The following table covers 9 films that contain antimony and gives their minimum direct gap, electron affinity and ionisation energy as calculated with HSE06 in the unnamed plane-wave code. We relax all structures with PBEsol before these calculations.

<table>
<tr><th>crystal</th><th>crystal structure</th><th>film</th><th>minimum direct gap (eV)</th><th>electron affinity (eV)</th><th>ionisation energy (eV)</th></tr>
<tr><td>AlGa2SbAs2(11-20)</td><td>P3m1</td><td>8.2 Å</td><td>1.831</td><td>3.901</td><td>5.293</td></tr>
<tr><td>GaSb(11-20)</td><td>wurtzite</td><td>10.8 Å</td><td>1.687</td><td>3.672</td><td>5.032</td></tr>
<tr><td>AlInSbAs(11-20)</td><td>P3m1</td><td>10.8 Å</td><td>1.571</td><td>3.778</td><td>5.349</td></tr>
<tr><td>Al2SbP(11-20)</td><td>R3m</td><td>18.5 Å</td><td>1.421</td><td>4.222</td><td>5.106</td></tr>
<tr><td>Al2GaSb3(11-20)</td><td>P3m1</td><td>10.9 Å</td><td>1.399</td><td>4.135</td><td>5.122</td></tr>
<tr><td>Al4SbAs3(10-10)</td><td>–</td><td>14 Å, Sb at the surface</td><td>1.396</td><td>3.611</td><td>4.811</td></tr>
<tr><td>Al2Ga3InSb6(10-10)</td><td>P31m</td><td>19.7 Å</td><td>1.220</td><td>3.726</td><td>4.933</td></tr>
<tr><td>AlGaInSb3(100)</td><td>Imm2</td><td>11.1 Å</td><td>1.217</td><td>3.860</td><td>4.928</td></tr>
<tr><td>HfTiCo2Sb2(11-20)</td><td>R3m</td><td>8.4 Å</td><td>0.759</td><td>3.735</td><td>4.490</td></tr>
</table>

In general, where the minimum direct gap is larger, the ionisation energy is higher too. One exception is GaSb(11-20) compared with Al2GaSb3(11-20). Its minimum direct gap is larger (1.687 eV against 1.399 eV), while its ionisation energy is lower (5.032 eV against 5.122 eV). For the 3 crystals that contain arsenic, the minimum direct gap averages 1.599 eV. The rest average 1.284 eV.